For 9 films with (010) faces, the table gives the electron affinity, ionisation energy and band gap as calculated with optB88-vdW in CP2K 2026.2. The crystal structures were relaxed beforehand with PBEsol, a different method from the one used for these values.

```
crystal	crystal structure	film	electron affinity (eV)	ionisation energy (eV)	band gap (eV)
HfTiO4(010)	P2_1/m	3.8 Å	3.7	7.9	4.121
LiGaS2(010)	Pna2_1	11.8 Å	3.8	6.6	2.825
BaH2(010)	Pnma	4.1 Å	1.6	4.4	2.783
AlBN2(010)	Cm	5.4 Å	3.2	5.3	2.134
ZnCd2Te3(010)	Imm2	20.2 Å	4.0	5.2	1.233
Sc2AlIn2N5(010)	Imm2	4.5 Å	3.5	4.5	0.989
Y4InN5(010)	Immm	9.7 Å	2.9	3.8	0.833
YSc3InN5(010)	Imm2	6.9 Å	3.2	4.0	0.756
Ge2Sb2Te5(010)	Cm	12.0 Å	4.2	4.5	0.346
```

In most cases, a crystal with a larger band gap also has a higher ionisation energy. Compare BaH2(010) with ZnCd2Te3(010). The band gap of BaH2(010) is larger (2.783 eV against 1.233 eV), while its ionisation energy is lower (4.4 eV against 5.2 eV). Likewise, Y4InN5(010) does not fit the pattern when set beside Ge2Sb2Te5(010). Its band gap is larger (0.833 eV against 0.346 eV), yet the ionisation energy of Y4InN5(010) is lower than that of Ge2Sb2Te5(010), 3.8 eV against 4.5 eV. Of all the crystals listed, HfTiO4(010) has the largest band gap (4.121 eV) and Ge2Sb2Te5(010) the smallest (0.346 eV). Splitting the table, the 3 crystals that contain indium give a mean band gap of 0.859 eV and the remaining ones 2.240 eV.